**Crystals of three elements: calculated net spin moment per atom, density of states near the Fermi level and degree of spin polarisation near the Fermi level**

Using Quantum ESPRESSO 7.5 with AM05, we obtained the net spin moment per atom, density of states near the Fermi level and degree of spin polarisation near the Fermi level of 6 crystals of three elements, listed below. All structures had been relaxed with r2SCAN before these calculations. Mean atomic masses are taken from the chemical formulas rather than from the calculations.

```
crystal,structure,mean atomic mass (u),net moment per atom (μB),DOS within 0.2 eV of the Fermi level (states/eV per atom),degree of spin polarisation (%)
MnFeBi,P-62m,106.59,1.990,0.97,53.80
MnFeSb,P-62m,77.51,1.626,0.66,2.22
MnFeAs,P-62m,61.90,1.484,0.60,38.02
Fe3Co2Ni,P-3m1,57.35,2.113,1.21,74.50
RbCuCl3,P6_3/mmc,51.07,0.188,0.81,69.93
MnFeP,P-62m,47.25,1.401,0.68,73.40
```

Crystals with a higher density of states near the Fermi level tend to have a higher degree of spin polarisation near the Fermi level as well. An exception appears for MnFeBi and MnFeP, where MnFeBi has the higher density of states near the Fermi level (0.97 states/eV per atom against 0.68 states/eV per atom) but a lower degree of spin polarisation near the Fermi level (53.80 % against 73.40 %). The degree of spin polarisation near the Fermi level is highest for Fe3Co2Ni (74.50 %) and lowest for MnFeSb (2.22 %).